Here we report the effective electron mass, elastic constant C33, elastic constant C13 and elastic constant C44 for 6 crystals that contain zinc, all calculated with PBEsol using GPAW. Calculations of this kind cannot tell whether every crystal here can be made. Some of them exist only on paper.

```
crystal,electron mass (mₑ),C33 (GPa),C13 (GPa),C44 (GPa)
LiZnPSe4 (I-4),0.99,34.6,23,16.56
Li6ZnS4 (P6_3mc),0.35,76.0,21,15.34
CaZnTeSe (P3m1),0.13,54.7,33,0.40
Mg2ZnCdTe4 (P-4m2),0.12,54.3,35,18.75
Zn5Te4Se (I-4),0.08,73.7,41,33.70
ZnHgS2 (P3m1),0.07,128.6,49,19.49
```

- At 0.99 mₑ, the effective electron mass of LiZnPSe4 is the largest in the table. ZnHgS2 sits at the other end with 0.07 mₑ.
- In most cases, a crystal whose effective electron mass is larger has a lower elastic constant C13.
- Compare LiZnPSe4 with Li6ZnS4: LiZnPSe4 has a larger effective electron mass (0.99 mₑ against 0.35 mₑ), and still its elastic constant C13 is higher (23 GPa against 21 GPa).
- Averaged over the 3 crystals that contain tellurium, the effective electron mass comes to 0.11 mₑ. The other crystals give a mean of 0.47 mₑ.